# Net spin moments per atom outside the frozen 4f shells of crystals that contain neodymium

The workflow computed net spin moments per atom outside the frozen 4f shells for 8 crystals that contain neodymium. It used r2SCAN as the method and VASP as the program. The results are collected in the following table. The crystal structures were relaxed beforehand with PBE+U. Unlike the other values, the mean atomic mass requires no calculation. The formula determines it.

| crystal | mean atomic mass (u) | net moment per atom, without frozen 4f (μB) |
|---|---|---|
| CaNdMn2O6 (Pmn2_1) | 39.0 | 0.70 |
| Ca3NdMn4O12 (Pm) | 33.8 | 0.65 |
| NdCrTeO6 (P-31c) | 46.6 | 0.33 |
| NdNiO3 (Pnma) | 50.2 | 0.20 |
| SrNdNiO4 (Cmcm) | 50.6 | 0.14 |
| NdNi6AgO8 (R-3) | 45.8 | 0.00 |
| NdCoO3 (Pnma) | 50.2 | 0.00 |
| Ba2Nd2Fe4O11 (Cmmm) | 50.7 | 0.00 |

The data show an inverse tendency. A larger net spin moment per atom outside the frozen 4f shells generally comes with a lower mean atomic mass. NdNiO3 and NdNi6AgO8 are an example of an exception. Although the net spin moment per atom outside the frozen 4f shells of NdNiO3 is larger, at 0.20 μB against 0.00 μB, its mean atomic mass is higher, at 50.2 u against 45.8 u.